Table: density of states near the Fermi level and work function of films with (10-11) faces

We calculated density of states near the Fermi level and work function for 7 films with (10-11) faces. The method was r2SCAN and the program was VASP. The results are collected in the table below. The crystal structures were relaxed beforehand with PBEsol, a different method from the one used for these values.

```
crystal,crystal structure,film,DOS within 0.2 eV of the Fermi level (states/eV per atom),work function (eV)
Ba2Sr7(10-11),–,"10 Å, Sr at the surface",1.48,2.478
Ca2P(10-11),R-3m,7.1 Å,0.39,2.713
SrAl2Si2(10-11),P-3m1,9.7 Å,0.04,3.501
CaSi2(10-11),R-3m,16.1 Å,0.32,3.921
HfB2(10-11),–,"15 Å, Hf at the surface",0.17,4.295
FeNi(10-11),R-3m,8.5 Å,0.80,4.617
Re(10-11),hcp,10.5 Å,0.90,5.016
```

Of all the crystals here, Ba2Sr7(10-11) has the highest density of states near the Fermi level, with 1.48 states/eV per atom. The lowest density of states near the Fermi level is found for SrAl2Si2(10-11), with 0.04 states/eV per atom. Knowing the density of states near the Fermi level of a crystal here tells us little about its work function. The two are not clearly related.